# Table of distance to the site's neighbours and change in volume per atom: point defects in crystals that contain nitrogen

The table lists distance to the site's neighbours and change in volume per atom for 9 point defects in crystals that contain nitrogen. All values were calculated with GFN1-xTB in tblite.

| crystal | crystal structure | defect | mean distance to neighbours (Å) | change in volume (%) |
|---|---|---|---|---|
| Ti2CN | Pmmn | 25% Pb | 2.66 | 22.84 |
| TiN | I4/mmm | S-doped, +0.75% biaxial strain in the (001) plane, cell of 32 atoms | 2.32 | 2.63 |
| Ti6CN5 | P2/m | 16.7% V | 2.14 | -6.11 |
| ScTi3N4 | Cmmm | 25% C | 2.12 | 2.06 |
| Ti3CN2 | P-3m1 | 8.33% Mo | 2.12 | -0.62 |
| BN | zinc blende | Zn-doped, cell of 54 atoms | 1.80 | 2.93 |
| AlB4N5 | R3m | 6.25% Si | 1.72 | 4.41 |
| B4AsN3 | P3m1 | 16.7% C | 1.61 | 6.40 |
| B5PN4 | R3m | 8.33% C | 1.60 | 0.10 |

The change in volume per atom ranges from -6.11 % for Ti6CN5 with 16.7% V to 22.84 % for Ti2CN with 25% Pb. Across these crystals, distance to the site's neighbours does not follow change in volume per atom in any clear way.